This section reports the minimum direct gaps of 6 crystals that contain tellurium. The values were computed at the PBEsol level using VASP 6.6.1. Each crystal structure had first been relaxed using LDA. The mean atomic mass is not a calculated result. It follows directly from the chemical formula.

| crystal | structure | mean atomic mass (u) | minimum direct gap (eV) |
|---|---|---|---|
| AlAgTe2 | I-42d | 97.5 | 1.219 |
| MoTeO6 | P4/mbm | 39.9 | 0.410 |
| GaCuTeSe | I2_12_12_1 | 85.0 | 0.221 |
| Tl2TeCl6 | Fm-3m | 83.2 | 2.460 |
| AlGaAg2Te4 | I-4 | 102.9 | 0.770 |
| Cd2TeSe | P3m1 | 107.8 | 0.242 |

The minimum direct gap ranges from 0.221 eV for GaCuTeSe to 2.460 eV for Tl2TeCl6. The minimum direct gap does not follow the mean atomic mass in any evident way.